Minimum direct gap, formation energy and density of crystals that contain magnesium

This entry lists 10 crystals that contain magnesium together with their minimum direct gap, formation energy and density, which I obtained from N12 calculations in VASP. I did not calculate the mean atomic mass. It comes from the chemical formula alone.

```
crystal          minimum direct gap (eV)  formation energy (eV/atom)  density (g/cm³)  mean atomic mass (u)
MgHfO3 (R3c)                         5.6                       -3.17             7.57                  50.2
MgHgTe2 (I-42d)                      0.8                       -0.39             5.84                 120.0
MgZn5Te6 (Pmm2)                      1.4                       -0.44             5.33                  93.1
MgHgS2 (R-3m)                        2.1                       -0.62             5.08                  72.3
MgZn5Se6 (Pmm2)                      1.6                       -0.71             4.96                  68.8
MgGeSb2 (I-42d)                      0.3                        0.03             4.57                  85.1
MgGeAs2 (I-42d)                      0.8                       -0.17             4.23                  61.7
MgSiO3 (R3c)                         6.1                       -2.66             4.08                  20.1
MgTiO3 (R3c)                         3.6                       -2.89             4.00                  24.0
MgZnS2 (R-3m)                        2.4                       -0.74             2.87                  38.5
```

- I see the mean atomic mass and the density rising together in most cases: a crystal with a higher mean atomic mass usually has a higher density.
- MgGeSb2 does not fit this: its mean atomic mass is higher than that of MgHfO3 (85.1 u against 50.2 u), yet its density is lower (4.57 g/cm³ against 7.57 g/cm³).
- Its heavier atoms would make MgGeSb2 denser than MgHfO3, but the larger volume per atom of MgGeSb2, 30.9 Å³ against 11.0 Å³, reverses this.
- A further exception appears when I compare MgZnS2 with MgSiO3. MgZnS2 has the higher mean atomic mass of the two, 38.5 u against 20.1 u, yet the density of MgZnS2 is lower, with 2.87 g/cm³ against 4.08 g/cm³ for MgSiO3.
- Although the atoms of MgZnS2 are heavier than those of MgSiO3, MgZnS2 is the less dense crystal. Its volume per atom, 22.2 Å³, is large enough compared with 8.2 Å³ to outweigh the extra mass.
- Of all entries, MgHfO3 comes out with the highest density (7.57 g/cm³), while MgZnS2 has the lowest (2.87 g/cm³).